# Crystals that contain tin compared by density, mean nearest-neighbour distance and formation energy

For 10 crystals that contain tin we calculated the density, mean nearest-neighbour distance and formation energy with SOGGA, using VASP 6.6.1. The results are collected in the table below.

```json
[
  {"crystal": "CoSn (NiAs type)", "density (g/cm³)": 9.063, "mean nearest-neighbour distance (Å)": 2.555, "formation energy (eV/atom)": -0.10},
  {"crystal": "MnCo2Sn (Heusler)", "density (g/cm³)": 9.505, "mean nearest-neighbour distance (Å)": 2.548, "formation energy (eV/atom)": -0.16},
  {"crystal": "Cu2HgSnSeS3 (Cm)", "density (g/cm³)": 6.039, "mean nearest-neighbour distance (Å)": 2.336, "formation energy (eV/atom)": -0.29},
  {"crystal": "TiMnCo4Sn2 (P4/mmm)", "density (g/cm³)": 9.115, "mean nearest-neighbour distance (Å)": 2.573, "formation energy (eV/atom)": -0.31},
  {"crystal": "CdCu2SnSe4 (I-42m)", "density (g/cm³)": 5.885, "mean nearest-neighbour distance (Å)": 2.440, "formation energy (eV/atom)": -0.31},
  {"crystal": "Cu2HgSnS4 (I-42m)", "density (g/cm³)": 5.793, "mean nearest-neighbour distance (Å)": 2.325, "formation energy (eV/atom)": -0.32},
  {"crystal": "Cu2ZnSnSe4 (I-4)", "density (g/cm³)": 5.805, "mean nearest-neighbour distance (Å)": 2.410, "formation energy (eV/atom)": -0.34},
  {"crystal": "PdSn (NiAs type)", "density (g/cm³)": 9.579, "mean nearest-neighbour distance (Å)": 2.714, "formation energy (eV/atom)": -0.57},
  {"crystal": "Zr6AlSnC2 (Fm-3m)", "density (g/cm³)": 6.570, "mean nearest-neighbour distance (Å)": 2.432, "formation energy (eV/atom)": -0.62},
  {"crystal": "Ti6AlSnC2 (Fm-3m)", "density (g/cm³)": 5.266, "mean nearest-neighbour distance (Å)": 2.253, "formation energy (eV/atom)": -0.67}
]
```

Of the crystals listed, PdSn has the highest density (9.579 g/cm³) and Ti6AlSnC2 has the lowest density (5.266 g/cm³). Sorting by density and by mean nearest-neighbour distance gives broadly similar orders, since crystals with a higher density tend to have a larger mean nearest-neighbour distance. MnCo2Sn and CoSn go against this tendency. The density of MnCo2Sn (9.505 g/cm³) is higher than that of CoSn (9.063 g/cm³), yet its mean nearest-neighbour distance (2.548 Å) is smaller than the mean nearest-neighbour distance of CoSn (2.555 Å). Averaged over the 3 crystals that contain cobalt, the density is 9.228 g/cm³, compared with 6.420 g/cm³ for the remaining crystals.